For 13 crystals with the cubic perovskite structure we give the bulk modulus, Poisson's ratio, elastic constant C11 and band gap. All values were computed with PBEsol using Quantum ESPRESSO.

| crystal | bulk modulus (GPa) | Poisson's ratio | C11 (GPa) | band gap (eV) |
|---|---|---|---|---|
| NaNbO3 | 194 | 0.26 | 437.05 | 1.65 |
| MgTaO3 | 208 | 0.40 | 420.61 | 0.00 |
| SrHfO3 | 173 | 0.25 | 368.64 | 3.74 |
| SrTiO3 | 184 | 0.24 | 348.88 | 1.85 |
| SrZrO3 | 165 | 0.26 | 343.21 | 3.31 |
| BaIrO3 | 184 | 0.33 | 261.67 | 0.00 |
| KBiO3 | 94 | 0.20 | 244.42 | 0.00 |
| SrHfSe3 | 69 | 0.30 | 136.66 | 0.16 |
| LiSrH3 | 46 | 0.10 | 116.59 | 1.62 |
| CsZnF3 | 77 | 0.30 | 114.15 | 3.71 |
| LiPbBr3 | 21 | 0.36 | 52.79 | 1.30 |
| TlPbI3 | 18 | 0.35 | 46.14 | 1.07 |
| NaPbI3 | 17 | 0.34 | 43.30 | 1.13 |

On the whole, the elastic constant C11 is higher where the bulk modulus is higher. BaIrO3 and SrHfO3 go against this: BaIrO3 has the higher bulk modulus (184 GPa against 173 GPa), yet its elastic constant C11 is lower (261.67 GPa against 368.64 GPa). With PBEsol, calculated band gaps tend to come out smaller than those measured.